# Computed volume per atom and band gap for a set of crystals that contain sulfur

Calculations with LDA in GPAW 26.7.0 provide the volume per atom and band gap of 18 crystals that contain sulfur, which are set out in the table below.

```
crystal     structure  volume per atom (Å³)  band gap (eV)
SnSeS            P2/m                  23.1            0.6
BS           wurtzite                  11.3            0.0
PtSnSe2S2        P3m1                  20.4            0.0
AlS         rock salt                  16.5            0.0
AgBiS2           R-3m                  20.6            0.3
HgS          wurtzite                  24.7            0.0
Ga2SeS          P-3m1                  22.2            1.2
Mg2SeS           R-3m                  18.2            1.9
Cu2S            Pn-3m                  18.7            1.3
Ga2SeS           P3m1                  22.1            1.1
Be3Te2S            Cc                  18.6            1.8
GaS            I4/mcm                  19.2            0.0
SiS2        CdI2 type                  17.4            1.2
HfSeS            P2/m                  22.0            0.2
Bi2Sb2Te5S         P1                  30.3            0.2
AlPS4           P-42c                  22.2            2.2
Al2Si2TeS        P2/m                  23.5            0.8
Be4Se3S         P-43m                  15.8            2.3
```

The volume per atom offers little guidance as to the band gap here, since the two show no clear connection across the table. A close match in volume per atom does not guarantee a similar band gap: Ga2SeS (P3m1) and AlPS4, with 22.1 Å³ and 22.2 Å³, have a band gap of 1.1 eV and 2.2 eV respectively.